Calculated density and mean nearest-neighbour distance of crystals that contain indium

For 8 crystals that contain indium, the density and mean nearest-neighbour distance were obtained from PET-MAD-S 1.6 calculations carried out with UPET, and the results are collected in the following table. The mean atomic mass given in the table is derived from the composition rather than from the calculations.

```
crystal                mean atomic mass (u)  density (g/cm³)  mean nearest-neighbour distance (Å)
Sr2InCdHg4 (R-3m)                     150.6             9.47                               3.2224
In7Te10 (R32)                         122.3             5.42                               2.7893
Y2In (P6_3/mmc)                        97.5             5.74                               3.1967
Li4InAuSn2 (R-3m)                      72.1             6.67                               2.7807
CsKInAgCl6 (P4_2/mmc)                  60.7             3.54                               2.7729
Al2GaInN4 (Cm)                         36.8             5.17                               1.9235
Al2InN3 (Imm2)                         35.1             4.89                               1.9299
AlInBN3 (P3m1)                         32.4             5.09                               1.7642
```

A higher mean atomic mass is usually accompanied by a larger mean nearest-neighbour distance in this table. Not every pair follows the trend. In7Te10, whose mean atomic mass is higher than that of Y2In (122.3 u versus 97.5 u), has a mean nearest-neighbour distance of 2.7893 Å, which is smaller than the 3.1967 Å found for Y2In. Among the crystals in the table, Sr2InCdHg4 has the largest mean nearest-neighbour distance, at 3.2224 Å, while AlInBN3 has the smallest, at 1.7642 Å.